The c-axis phonon-limited resistivity at 300 K, Poisson's ratio and c-axis product of resistivity and mean free path of crystals of the CdI2 type from calculation

Each row of the table is one of 7 crystals of the CdI2 type. The columns give the c-axis phonon-limited resistivity at 300 K, Poisson's ratio and c-axis product of resistivity and mean free path. All entries were obtained with r2SCAN in the unnamed code.

```
crystal  c-axis phonon-limited resistivity at 300 K (μΩ cm)  Poisson's ratio  c-axis product of resistivity and mean free path (×10⁻¹⁶ Ω m²)
Nb2Si                                                  23.5             0.37                                                           15.99
Nb2C                                                   20.4             0.31                                                           22.96
Hf2C                                                   44.8             0.31                                                           24.59
Ag2F                                                   78.8             0.40                                                          100.71
SrSi2                                                  35.3             0.23                                                           56.50
TiMo2                                                  15.9             0.35                                                            7.33
TiW2                                                   16.2             0.34                                                            7.67
```

Sorted by Poisson's ratio, the table starts with SrSi2 at 0.23. It ends with Ag2F at 0.40. The Poisson's ratios and the c-axis products of resistivity and mean free path of these crystals appear unrelated.